Here we list minimum direct gaps for 6 crystals of space group Fm-3m. The calculations used WC and were run in FLEUR. Structure relaxation was done with HSE06 prior to the calculations listed here. Note on mean atomic mass: it is derived from the formula alone.

| crystal | mean atomic mass (u) | minimum direct gap (eV) |
|---|---|---|
| Rb2PtCl6 | 64.30 | 1.976 |
| Mg2NbAlO6 | 26.45 | 1.778 |
| Sr2NbAlO6 | 39.11 | 3.114 |
| NbAlPb2O6 | 63.03 | 2.622 |
| Ca2NbAlO6 | 29.60 | 3.082 |
| Cs2PtCl6 | 74.84 | 2.123 |

- The largest minimum direct gap belongs to Sr2NbAlO6 (3.114 eV). The smallest minimum direct gap belongs to Mg2NbAlO6 (1.778 eV).
- Knowing the mean atomic mass of a crystal here does not help predict its minimum direct gap.
- Series with one element going down a group: Mg2NbAlO6 1.778 eV, Ca2NbAlO6 3.082 eV, Sr2NbAlO6 3.114 eV. Each step gives a higher value of minimum direct gap.